Calculated band gap, lattice parameter c and lattice parameter b of crystals of space group I2_12_12_1 that contain selenium

The values in the table were not taken from experiment but calculated with PBE in VASP: they gave the band gap, lattice parameter c and lattice parameter b of 9 crystals of space group I2_12_12_1 that contain selenium. We obtained the mean atomic mass from the formula of each crystal, not from the calculations.

| crystal | band gap (eV) | c (Å) | mean atomic mass (u) | b (Å) |
|---|---|---|---|---|
| SiSeS | 2.5 | 8.9834 | 46.37 | 5.93 |
| GeSeS | 1.8 | 9.3849 | 61.22 | 6.06 |
| SnSeS | 1.6 | 10.1648 | 76.58 | 6.35 |
| InAgSeO | 0.0 | 10.5044 | 79.42 | 6.14 |
| GaAuSeS | 0.0 | 11.1887 | 94.43 | 5.86 |
| InCuSeS | 0.0 | 11.5445 | 72.35 | 5.72 |
| InAuSeS | 0.0 | 11.9342 | 105.71 | 5.98 |
| LiInTeSe | 1.4 | 12.3016 | 82.08 | 6.38 |
| InAgTeSe | 0.0 | 12.5178 | 107.32 | 6.43 |

In this set, the lattice parameter c ranged from 8.9834 Å for SiSeS to 12.5178 Å for InAgTeSe. When the crystals were compared by lattice parameter c and by mean atomic mass, a larger lattice parameter c was mostly matched by a higher mean atomic mass. One exception was InCuSeS. Its lattice parameter c of 11.5445 Å was larger than the 10.5044 Å of InAgSeO, but its mean atomic mass of 72.35 u was lower than the 79.42 u of InAgSeO.

Band gaps from PBE are usually underestimated compared with measurements.